Below, the minimum optical phonon frequency, Young's modulus and Poisson's ratio are listed for 13 crystals of three elements. These values were obtained from calculations with PBE in the unnamed code.

| crystal | structure | min. optical phonon at Γ (cm⁻¹) | Young's modulus (GPa) | Poisson's ratio |
|---|---|---|---|---|
| YSc4N5 | C2/m | 175 | 339.06 | 0.20 |
| WSi3C4 | P3m1 | 97 | 359.31 | 0.23 |
| Ti2Nb3N5 | R-3m | 113 | 382.62 | 0.28 |
| Hf3InN4 | Pm-3m | 117 | 279.91 | 0.29 |
| AlCuO2 | P6_3/mmc | 76 | 206.87 | 0.29 |
| AlInO3 | R3m | 176 | 222.39 | 0.30 |
| Na2CdGe | F-43m | 99 | 35.25 | 0.30 |
| VCo2Si | Heusler | 232 | 243.44 | 0.32 |
| TiPtSi | half-Heusler | 247 | 180.13 | 0.32 |
| YTlO3 | R32 | 93 | 103.76 | 0.36 |
| Al2Cu2Pt | C2/m | 94 | 113.83 | 0.37 |
| AgBiO2 | R-3m | 30 | 55.00 | 0.39 |
| CuAg3O2 | R-3m | 50 | 8.59 | 0.48 |

The Poisson's ratio ranges from 0.20 for YSc4N5 to 0.48 for CuAg3O2. Where the Young's modulus is higher, the Poisson's ratio is mostly lower. An exception is seen with Al2Cu2Pt and Na2CdGe: Al2Cu2Pt has the higher Young's modulus (113.83 GPa against 35.25 GPa), yet its Poisson's ratio (0.37) is higher than that of Na2CdGe (0.30). The 3 crystals that contain copper have a mean Poisson's ratio of 0.38, and the others one of 0.30.